Calculated data: elastic constant C13, bulk modulus and density of 13 crystals of space group P-6m2. Method: PET-OMat-S. Program: UPET.

```
crystal     C13 (GPa)  bulk modulus (GPa)  density (g/cm³)
KBa2PCl2            6               22.22            3.230
SrAlSn              7               41.98            4.324
Si3GePb2           25               47.49            5.690
Y2MgTiS6           37               58.69            3.118
Sr2AgPtAs2         28               58.87            6.972
Ni2BiAs            93              106.49            9.756
Ti4GaBiC2          60              116.81            6.832
Ti4ZnSiC2          63              135.52            4.778
FeCo2Ni            62              149.77            8.950
Cu6RhIr           114              170.20           11.168
Co2NiSiGe         110              181.86            7.431
CoCuPt2           127              198.79           15.443
TiW2CN2           139              332.37           12.289
```

The highest bulk modulus is that of TiW2CN2, at 332.37 GPa. The lowest bulk modulus is that of KBa2PCl2, at 22.22 GPa. The bulk modulus follows the elastic constant C13 in most cases. A higher elastic constant C13 tends to mean a higher bulk modulus. An example that breaks the trend is Ni2BiAs, whose elastic constant C13 of 93 GPa is higher than the 62 GPa of FeCo2Ni, but whose bulk modulus of 106.49 GPa is lower than the 149.77 GPa of FeCo2Ni. The mean bulk modulus is 194.90 GPa over the 3 crystals that contain carbon. Over the others it is 103.64 GPa.